**Crystals of space group Imm2 that contain phosphorus and their isotopically pure lattice thermal conductivity at 300 K, minimum optical phonon frequency and band gap**

The table lists the isotopically pure lattice thermal conductivity at 300 K, minimum optical phonon frequency and band gap of 11 crystals of space group Imm2 that contain phosphorus. All values were calculated with r2SCAN in the unnamed code.

| crystal | lattice thermal conductivity at 300 K, single isotopes (W/(m K)) | min. optical phonon at Γ (cm⁻¹) | band gap (eV) |
|---|---|---|---|
| GaIn4Bi2P3 | 3 | 14.59 | 0.000 |
| AuSi2P3 | 9 | 41.31 | 0.000 |
| In5As4P | 24 | 46.67 | 0.244 |
| GaIn4As2P3 | 21 | 47.23 | 0.640 |
| Ga2In3P5 | 39 | 62.25 | 1.318 |
| Al2Ga2InP5 | 33 | 67.12 | 1.742 |
| Ga5As4P | 33 | 68.73 | 1.198 |
| AlGaInP3 | 35 | 79.41 | 1.833 |
| Ga2InP3 | 50 | 81.65 | 1.704 |
| Al2Ga3P5 | 44 | 89.48 | 1.875 |
| AlGa2AsP2 | 44 | 103.80 | 1.818 |

The 4 crystals that contain aluminium have a mean band gap of 1.817 eV. The others have a mean of 0.729 eV. A higher minimum optical phonon frequency usually means a larger band gap in this table. The link is a tendency, not an exact one. An exception appears with Ga5As4P and Ga2In3P5. Of the two, Ga5As4P has the higher minimum optical phonon frequency: 68.73 cm⁻¹ versus 62.25 cm⁻¹. Its band gap, however, is smaller: 1.198 eV versus 1.318 eV.